Table of mean nearest-neighbour distance, formation energy and density for crystals of space group C2/m

The table lists the mean nearest-neighbour distance, formation energy and density of 19 crystals of space group C2/m, calculated with PBEsol in the unnamed plane-wave code. The column of mean atomic mass is derived from the formula rather than calculated.

```
crystal      mean atomic mass (u)  mean nearest-neighbour distance (Å)  formation energy (eV/atom)  density (g/cm³)
Lu2Si2O7                       47                                1.736                      -3.273            6.256
Ca3Nb2O8                       33                                1.940                      -2.929            3.860
Ti3VO8                         27                                1.921                      -2.920            4.393
LuAl2GaO6                      39                                1.847                      -2.828            5.725
Mg3Zn2O5                       28                                2.106                      -2.210            4.962
Ti5NbN6                        35                                2.095                      -1.804            6.062
Li4NbCu3O8                     27                                1.980                      -1.578            4.839
Ca2Mg4Te5S                     71                                2.885                      -1.150            4.505
Cd4PbS5                        82                                2.686                      -0.564            6.545
Pb3Se2S                       135                                2.996                      -0.543            8.173
VW2Si6                         65                                2.542                      -0.486            8.273
CdSn5S6                        75                                2.769                      -0.472            5.365
Cd4PbTe5                      129                                2.999                      -0.291            7.656
In3Ag5O4                       79                                2.280                      -0.291            7.118
HgSn2Pb3Te6                   152                                3.118                      -0.276            8.020
NaGa8Ag                        69                                2.661                      -0.028            6.008
Al5Ag                          40                                2.822                      -0.006            4.118
In3Ag2                        112                                2.896                       0.009            8.829
SrHfC4                         52                                1.688                       0.030            6.484
```

A higher density mostly goes with a higher mean atomic mass. An exception is Ti5NbN6: its density is higher than that of Ca2Mg4Te5S (6.062 g/cm³ against 4.505 g/cm³), yet its mean atomic mass is lower (35 u against 71 u). Ca2Mg4Te5S owes its lower density relative to Ti5NbN6 to the room its atoms take up: 26.0 Å³ per atom, compared with 9.5 Å³. Since density is mass per atom over volume per atom, this outweighs the heavier atoms.